### Films that contain lithium compared by electron affinity and minimum direct gap

For 13 films that contain lithium, we calculated electron affinity and minimum direct gap with PBE, using VASP 6.6.1. The results are given in the following table.

| crystal | crystal structure | film | electron affinity (eV) | minimum direct gap (eV) |
|---|---|---|---|---|
| Li5Ga5Te8Se2(11-20) | – | 11 Å, Se at the surface | 4.5 | 0.726 |
| Li5Ga5Te8S2(11-20) | – | 11 Å, S at the surface | 4.4 | 0.768 |
| Li3As(110) | Fm-3m | 10.8 Å | 3.0 | 0.994 |
| Li2Ga2Se3S(11-20) | – | 8 Å, S at the surface | 4.4 | 1.410 |
| LiAgF2(100) | Pmn2_1 | 9.4 Å | 4.8 | 1.673 |
| LiGaTe2(110) | I-42d | 6.8 Å | 3.8 | 1.798 |
| Li4In2Te3(111) | – | 11 Å, In at the surface | 2.8 | 1.907 |
| LiCuH2(110) | I-42d | 4.5 Å | 2.5 | 2.215 |
| LiInSe2(010) | Pna2_1 | 4.3 Å | 3.9 | 2.254 |
| LiH(110) | rock salt | 9.8 Å | 1.3 | 2.953 |
| NaLiSi4N6(110) | – | 9 Å, Na at the surface | 1.2 | 3.389 |
| Li2HIO(001) | Pnma | 6.6 Å | 2.1 | 3.937 |
| LiCl(10-10) | wurtzite | 10.2 Å | 1.7 | 5.774 |

Among these crystals, LiCl(10-10) has the largest minimum direct gap (5.774 eV), while Li5Ga5Te8Se2(11-20) has the smallest (0.726 eV). The minimum direct gap and the electron affinity tend to move in opposite directions: a larger minimum direct gap usually comes with a smaller electron affinity. An exception is found in LiAgF2(100) and Li5Ga5Te8S2(11-20). The minimum direct gap is 1.673 eV for LiAgF2(100) and 0.768 eV for Li5Ga5Te8S2(11-20), so LiAgF2(100) has the larger minimum direct gap, while its electron affinity, 4.8 eV, is larger than that of Li5Ga5Te8S2(11-20), 4.4 eV. Averaged over the 4 crystals that contain gallium, the minimum direct gap is 1.175 eV. For the remaining crystals the average is 2.788 eV.